Data set: crystals of space group P3m1 that contain antimony and their mean nearest-neighbour distance and density

The mean nearest-neighbour distance and density of 8 crystals of space group P3m1 that contain antimony are given below. These values come from calculations with PBEsol+D3(BJ) in SIESTA.

| crystal | mean nearest-neighbour distance (Å) | density (g/cm³) |
|---|---|---|
| AlBSbP | 2.1503 | 4.15 |
| Al2GaSb2As | 2.5466 | 4.62 |
| GaInSb2 | 2.6828 | 5.73 |
| AlIn2Sb3 | 2.7243 | 5.36 |
| In6Sb5As | 2.7591 | 5.76 |
| BiSbS2 | 2.7843 | 6.71 |
| BiSbSe2 | 2.8849 | 7.52 |
| BiSbTe2 | 3.0420 | 7.82 |

- The largest mean nearest-neighbour distance in the table belongs to BiSbTe2, at 3.0420 Å. The smallest belongs to AlBSbP, at 2.1503 Å.
- There is a general trend between the density and the mean nearest-neighbour distance. It is not strict, but a higher density mostly means a larger mean nearest-neighbour distance.
- GaInSb2 and AlIn2Sb3 run against this tendency. Although GaInSb2 has the higher density (5.73 g/cm³, compared with 5.36 g/cm³ for AlIn2Sb3), its mean nearest-neighbour distance of 2.6828 Å is smaller than the 2.7243 Å of AlIn2Sb3.